## Table of band gaps for crystals that contain nitrogen

Using VASP with r2SCAN+D4, band gaps were calculated for 15 crystals that contain nitrogen. The table gives the results. Before these calculations, all structures had been relaxed using PBEsol. Unlike the other columns, the mean atomic mass needs no calculation, only the formula.

```json
[
  {"crystal": "AlBN2", "structure": "R3m", "band gap (eV)": 3.7, "mean atomic mass (u)": 16},
  {"crystal": "GaN", "structure": "wurtzite", "band gap (eV)": 2.3, "mean atomic mass (u)": 42},
  {"crystal": "Al3GaInB3N8", "structure": "Pm", "band gap (eV)": 2.8, "mean atomic mass (u)": 26},
  {"crystal": "AlGa2BN4", "structure": "P-42m", "band gap (eV)": 3.4, "mean atomic mass (u)": 29},
  {"crystal": "In2PN", "structure": "P3m1", "band gap (eV)": 0.0, "mean atomic mass (u)": 69},
  {"crystal": "Sr2CN2Cl2", "structure": "C2/m", "band gap (eV)": 4.9, "mean atomic mass (u)": 41},
  {"crystal": "SrCaBrN", "structure": "P2/m", "band gap (eV)": 2.3, "mean atomic mass (u)": 55},
  {"crystal": "AlGa2N3", "structure": "Imm2", "band gap (eV)": 3.0, "mean atomic mass (u)": 35},
  {"crystal": "Ga2AsN", "structure": "R3m", "band gap (eV)": 0.0, "mean atomic mass (u)": 57},
  {"crystal": "Si3N4", "structure": "I-43d", "band gap (eV)": 4.7, "mean atomic mass (u)": 20},
  {"crystal": "GaIn3N4", "structure": "P6_3mc", "band gap (eV)": 0.5, "mean atomic mass (u)": 59},
  {"crystal": "In4SbAsN2", "structure": "Pmm2", "band gap (eV)": 0.0, "mean atomic mass (u)": 85},
  {"crystal": "AlGaAsN", "structure": "P3m1", "band gap (eV)": 0.0, "mean atomic mass (u)": 46},
  {"crystal": "In2AsN", "structure": "P-4m2", "band gap (eV)": 0.0, "mean atomic mass (u)": 80},
  {"crystal": "InN", "structure": "rock salt", "band gap (eV)": 0.5, "mean atomic mass (u)": 64}
]
```

Averaged over the 4 crystals that contain arsenic, the band gap is 0.0 eV, against 2.6 eV for the rest. In general, the band gap falls as the mean atomic mass rises, with a few departures. Compare InN with AlGaAsN. The mean atomic mass of InN is 64 u, that of AlGaAsN 46 u, and yet the band gap of InN (0.5 eV) is larger than that of AlGaAsN (0.0 eV).